The table lists substitution energy, distance to the site's neighbours and change in volume per atom for 8 point defects in crystals that contain aluminium, calculated at the PBE+D3(BJ) level with GPAW 26.7.0.

| crystal | crystal structure | defect | substitution energy (eV) | mean distance to neighbours (Å) | change in volume (%) |
|---|---|---|---|---|---|
| Al2B2AsPN2 | P-6m2 | Te-doped, cell of 32 atoms | 2.792 | 2.036 | 0.521 |
| Al4TeSeS2 | P3m1 | P-doped, +1.5% biaxial strain in the (0001) plane, cell of 32 atoms | 1.851 | 2.348 | −1.714 |
| AlGa3P4 | P-4m2 | Si-doped, cell of 32 atoms | 1.837 | 2.406 | 0.552 |
| Al3Ga5Se8 | P3m1 | Ge-doped, cell of 48 atoms | 1.737 | 2.576 | 0.306 |
| AlGa5As6 | P3m1 | Hg-doped, cell of 36 atoms | 1.503 | 2.604 | 0.977 |
| Al2Se2BrCl | Pmm2 | S-doped, −1.2% biaxial strain in the (001) plane, cell of 24 atoms | 1.283 | 2.231 | −0.095 |
| Al4TeSe2S | P3m1 | I-doped, cell of 32 atoms | 1.063 | 2.853 | 1.350 |
| Al2Cu | I4/mmm | Pt-doped, cell of 27 atoms | −1.645 | 2.686 | 0.788 |

A higher substitution energy tends to go with a smaller distance to the site's neighbours. Counter to this, the distance to the site's neighbours of Si-doped AlGa3P4 (2.406 Å) is larger than that of S-doped Al2Se2BrCl (2.231 Å), although Si-doped AlGa3P4 has the higher substitution energy (1.837 eV against 1.283 eV).